This table gives densities for 15 crystals that contain palladium. None of these values are measured. They come from r2SCAN+rVV10 calculations carried out in VASP 6.6.1. Unlike the other columns, the mean atomic mass follows from the chemical formula and needs no calculation.

```
crystal,structure,mean atomic mass (u),density (g/cm³)
Li2AlPd,F-43m,36.8,4.41
PdO2,CdI2 type,46.1,6.92
PdS2,Pbca,56.8,4.95
PdCl2,C2/m,59.1,4.30
Co2Pd,I4/mmm,74.8,10.15
CoPd,CsCl type,82.7,10.11
MgPd3,Cu3Au type,85.9,9.48
Pd3TeSe5,P3m1,93.5,7.54
CuAgPdSn,F-43m,99.1,10.27
YPdSn,half-Heusler,104.7,7.28
Ag3Pd,P-6m2,107.5,10.88
Cd3Pd,Cu3Au type,110.9,10.02
LaPd3,Cu3Au type,114.5,10.38
AuPd,R-3m,151.7,15.70
PdPt2,I4/mmm,165.5,18.26
```

The density ranges from 4.30 g/cm³ for PdCl2 to 18.26 g/cm³ for PdPt2. Crystals with a higher mean atomic mass mostly have a higher density as well, though this is a tendency and not a strict rule. The trend does not hold for YPdSn and Co2Pd. The mean atomic mass is 104.7 u for YPdSn and 74.8 u for Co2Pd, while the density is 7.28 g/cm³ and 10.15 g/cm³ respectively, so the density of YPdSn is lower. Density is mean atomic mass over volume per atom. For YPdSn the mean atomic mass is higher than for Co2Pd, but the volume per atom is larger too, 23.889 Å³ against 12.237 Å³, and this is what makes YPdSn the less dense crystal. Another exception is found for Cd3Pd and CuAgPdSn. With 110.9 u, Cd3Pd has a higher mean atomic mass than CuAgPdSn with 99.1 u, while the density of Cd3Pd (10.02 g/cm³) is lower than that of CuAgPdSn (10.27 g/cm³).